The following values are calculated, not measured: band gaps for 6 crystals of space group P4_12_12 that contain oxygen, obtained with PBE0@PBE in GPAW 26.7.0. Before these calculations, the structures were relaxed with a different method, PBEsol. The mean atomic mass is not a result of the calculations. It follows directly from the formula.

```json
[
  {"crystal": "SiO2", "mean atomic mass (u)": 20.0, "band gap (eV)": 8.173},
  {"crystal": "GeO2", "mean atomic mass (u)": 34.9, "band gap (eV)": 6.078},
  {"crystal": "SO2", "mean atomic mass (u)": 21.4, "band gap (eV)": 4.982},
  {"crystal": "SeO2", "mean atomic mass (u)": 37.0, "band gap (eV)": 4.336},
  {"crystal": "LiAlO2", "mean atomic mass (u)": 16.5, "band gap (eV)": 7.205},
  {"crystal": "TeO2", "mean atomic mass (u)": 53.2, "band gap (eV)": 4.677}
]
```

Of the crystals listed, SiO2 has the largest band gap, at 8.173 eV, while SeO2 has the smallest, at 4.336 eV. On the whole, the mean atomic mass runs against the band gap: where the band gap is larger, the mean atomic mass is usually lower. One departure from the trend: SiO2 has a larger band gap than LiAlO2 (8.173 eV versus 7.205 eV), while its mean atomic mass is higher (20.0 u versus 16.5 u). Along SO2 4.982 eV, SeO2 4.336 eV, TeO2 4.677 eV, where a single element moves down its group, the band gap goes up at some steps and down at others.